Calculated volume per atom and density for crystals that contain beryllium

I ran PBE calculations in VASP on 13 crystals that contain beryllium, and the table below collects their volume per atom and density. I took the mean atomic mass from the formula, not from the calculations.

| crystal | structure | volume per atom (Å³) | mean atomic mass (u) | density (g/cm³) |
|---|---|---|---|---|
| BeH | zinc blende | 6.11 | 5.01 | 1.36 |
| Be3H2 | P4/mbm | 6.39 | 5.81 | 1.51 |
| LiBe2 | P1 | 9.38 | 8.32 | 1.47 |
| NaBe2 | cubic Laves | 13.59 | 13.67 | 1.67 |
| BeAu | rock salt | 14.30 | 102.99 | 11.96 |
| BeSe | rock salt | 14.88 | 43.99 | 4.91 |
| Be3S2 | Imm2 | 16.07 | 18.23 | 1.88 |
| Be3Cd2S | P6/mmm | 16.19 | 47.32 | 4.85 |
| ZnBeTeO | P-6m2 | 16.60 | 54.50 | 5.45 |
| Zn2BeTeS2 | P6/mmm | 17.65 | 55.25 | 5.20 |
| BeSe4 | P-3m1 | 19.20 | 64.98 | 5.62 |
| LaBe2 | I4_1/amd | 19.37 | 52.31 | 4.49 |
| BeSe5 | P6/mmm | 33.14 | 67.31 | 3.37 |

The largest volume per atom in the table belongs to BeSe5, at 33.14 Å³, and the smallest to BeH, at 6.11 Å³. Where the mean atomic mass is higher, the volume per atom is usually larger too. BeAu and LaBe2 do not fit the tendency. With 102.99 u against 52.31 u, BeAu has the higher mean atomic mass, while its volume per atom of 14.30 Å³ is smaller than the 19.37 Å³ of LaBe2.